# Computed electron affinity and minimum direct gap in a set of films with (0001) faces that contain oxygen

Listed here are 7 films with (0001) faces that contain oxygen together with their electron affinity and minimum direct gap. The values were computed with PBE+D3(BJ) in CP2K. Structural relaxation had been carried out earlier with PBE, not with the method of these calculations.

```
crystal       crystal structure    film  electron affinity (eV)  minimum direct gap (eV)
GaInO3(0001)                R-3  14.3 Å                     4.7                    1.560
MgSiO3(0001)                R-3  18.3 Å                     0.8                    4.635
La2O3(0001)               P-3m1  18.5 Å                     1.6                    4.055
ZnSnO3(0001)                R-3   9.5 Å                     5.1                    1.920
In2O3(0001)                R-3c   4.9 Å                     4.5                    1.155
SiO2(0001)               P3_221  11.0 Å                     4.2                    4.284
Lu2O3(0001)               P-3m1  17.3 Å                     2.7                    3.780
```

The data indicate that a smaller minimum direct gap is usually found alongside a larger electron affinity. ZnSnO3(0001) and In2O3(0001) do not follow the tendency. The electron affinity is 5.1 eV for ZnSnO3(0001) and 4.5 eV for In2O3(0001), so larger for ZnSnO3(0001), while the minimum direct gap of ZnSnO3(0001) (1.920 eV) is larger than that of In2O3(0001) (1.155 eV). The electron affinity ranges from 0.8 eV for MgSiO3(0001) to 5.1 eV for ZnSnO3(0001).